Calculations with PET-OMAD-S, run in UPET, supplied the defect formation energy and maximum shift of a host atom of the 8 hydrogen interstitials collected in the table below.

```json
[
  {"crystal": "SiGe", "crystal structure": "Cm", "defect": "H interstitial, cell of 33 atoms", "defect formation energy (eV)": 1.13, "max. shift of a host atom (Å)": 0.495},
  {"crystal": "GeO2", "crystal structure": "Pbcn", "defect": "H interstitial, cell of 25 atoms", "defect formation energy (eV)": 0.74, "max. shift of a host atom (Å)": 0.141},
  {"crystal": "CuI", "crystal structure": "wurtzite", "defect": "H interstitial, cell of 37 atoms", "defect formation energy (eV)": 0.66, "max. shift of a host atom (Å)": 0.947},
  {"crystal": "GaTlAsP", "crystal structure": "R3m", "defect": "H interstitial, cell of 29 atoms", "defect formation energy (eV)": 0.61, "max. shift of a host atom (Å)": 0.217},
  {"crystal": "ZrN", "crystal structure": "NiAs type", "defect": "H interstitial, cell of 37 atoms", "defect formation energy (eV)": 0.53, "max. shift of a host atom (Å)": 0.036},
  {"crystal": "Al3CuAg2", "crystal structure": "P3m1", "defect": "H interstitial, cell of 25 atoms", "defect formation energy (eV)": 0.51, "max. shift of a host atom (Å)": 0.047},
  {"crystal": "HfH2", "crystal structure": "I4/mmm", "defect": "H interstitial, cell of 49 atoms", "defect formation energy (eV)": 0.26, "max. shift of a host atom (Å)": 0.033},
  {"crystal": "Al4CuRu", "crystal structure": "I422", "defect": "H interstitial, cell of 25 atoms", "defect formation energy (eV)": 0.25, "max. shift of a host atom (Å)": 0.083}
]
```

Of all the crystals listed, the H interstitial in CuI has the largest maximum shift of a host atom, namely 0.947 Å, and the H interstitial in HfH2 the smallest, namely 0.033 Å. As a rule, crystals with a higher defect formation energy here also have a larger maximum shift of a host atom, though the pattern is not without exceptions. The comparison between the H interstitial in ZrN and the H interstitial in Al4CuRu breaks the pattern. The defect formation energy is 0.53 eV for the H interstitial in ZrN and 0.25 eV for the H interstitial in Al4CuRu, but the maximum shift of a host atom of the H interstitial in ZrN, 0.036 Å, is smaller than the 0.083 Å found for the H interstitial in Al4CuRu.

The defect energies assume neutral defects and atoms that are exchanged with the pure elements.